### Table of distance to the site's neighbours and substitution energy for zinc-doped crystals

Values of distance to the site's neighbours and substitution energy for 17 zinc-doped crystals follow. They were calculated with PBE in Quantum ESPRESSO.

| crystal | crystal structure | defect | mean distance to neighbours (Å) | substitution energy (eV) |
|---|---|---|---|---|
| GaAgSe2 | I-42d | Zn-doped, cell of 32 atoms | 2.552 | 0.1 |
| InAgS2 | I-42d | Zn-doped, cell of 32 atoms | 2.418 | −0.3 |
| Ga3InN4 | P-43m | Zn-doped, cell of 32 atoms | 2.033 | 0.9 |
| AlCuTe2 | I-42d | Zn-doped, cell of 32 atoms | 2.666 | 0.4 |
| Ba3Al3SiGe2 | R32 | Zn-doped, cell of 36 atoms | 2.506 | 0.4 |
| AlCuRu | half-Heusler | Zn-doped, cell of 24 atoms | 2.452 | 0.9 |
| AlPtMo6 | Pm-3 | Zn-doped, cell of 32 atoms | 2.776 | 1.1 |
| Al3CuPt | P-3m1 | Zn-doped, cell of 30 atoms | 2.784 | 0.4 |
| Pd | fcc | Zn-doped, cell of 27 atoms | 2.762 | −1.5 |
| LaCu2Ge2 | I4/mmm | Zn-doped, cell of 25 atoms | 2.487 | 0.7 |
| GaInP2 | P3m1 | Zn-doped, cell of 36 atoms | 2.378 | 0.3 |
| Mo3Si | Pm-3n | Zn-doped, cell of 32 atoms | 2.759 | 1.1 |
| CdSiO3 | R32 | Zn-doped, cell of 40 atoms | 1.914 | −1.2 |
| Al3InN4 | P3m1 | Zn-doped, cell of 32 atoms | 2.016 | 0.3 |
| ScGaCu2O4 | P-3m1 | Zn-doped, cell of 32 atoms | 2.145 | 1.5 |
| NaLiAl2O4 | Pc | Zn-doped, cell of 32 atoms | 2.212 | 3.5 |
| AlBAs2 | R3m | Zn-doped, cell of 28 atoms | 2.472 | −1.2 |

The distance to the site's neighbours does not follow the substitution energy in any clear way here. Zn-doped Al3CuPt has the largest distance to the site's neighbours (2.784 Å), Zn-doped CdSiO3 the smallest distance to the site's neighbours (1.914 Å).

The energies given are for neutral defects, taking the pure elements as the source and sink of atoms.